**Computed effective electron mass, formation energy and lattice parameter a of crystals of space group P-43m**

For 6 crystals of space group P-43m, I calculated the effective electron mass, formation energy and lattice parameter a with rSCAN, using GPAW. The values are collected below.

\begin{tabular}{lrrr}
\hline
crystal & electron mass (mₑ) & formation energy (eV/atom) & a (Å) \\
\hline
Ge3C5 & 0.3 & 0.6658 & 4.34 \\
NaLi7O4 & 0.6 & -1.8164 & 4.75 \\
Li7AgO4 & 0.6 & -1.6056 & 4.83 \\
KLi7O4 & 0.6 & -1.6360 & 4.94 \\
Cd4H5F3 & 0.3 & -0.6317 & 5.21 \\
Na2Zn3Te4 & 0.1 & -0.5730 & 6.47 \\
\hline
\end{tabular}

There is a general tendency for the formation energy to be lower in crystals whose effective electron mass is larger, with some departures. One departure from the trend: Ge3C5 has a larger effective electron mass than Na2Zn3Te4 (0.3 mₑ versus 0.1 mₑ), while its formation energy is higher (0.6658 eV/atom versus -0.5730 eV/atom). The highest formation energy in the table belongs to Ge3C5 (0.6658 eV/atom), and the lowest to NaLi7O4 (-1.8164 eV/atom).